Calculated volumes per atom for crystals of space group C2/m

Below are the volumes per atom of 8 crystals of space group C2/m. We calculated them with PBE, using CP2K. One column is different: the mean atomic mass is taken from the formula, not from the calculations.

```
crystal    volume per atom (Å³)  mean atomic mass (u)
Ge3Pb                      28.7                106.27
GaIn2Sb2P                  27.3                 95.64
HfSi3O8                     9.1                 32.56
Si5Ge                      20.9                 35.51
Bi                         34.2                208.98
HfGa4O8                    12.2                 45.03
Hf2WMoN4                   10.9                 86.60
ZrHfTi2N4                  10.8                 52.68
```

The largest volume per atom belongs to Bi, with 34.2 Å³. The smallest volume per atom belongs to HfSi3O8, with 9.1 Å³. On the whole, a crystal with a larger volume per atom also has a higher mean atomic mass. This is a tendency, not a law. Si5Ge and Hf2WMoN4 break the pattern. With 20.9 Å³ against 10.9 Å³, Si5Ge has the larger volume per atom. Its mean atomic mass of 35.51 u is lower than the 86.60 u of Hf2WMoN4. For the 4 crystals that contain hafnium, the volume per atom averages 10.8 Å³. For all the others it averages 27.8 Å³.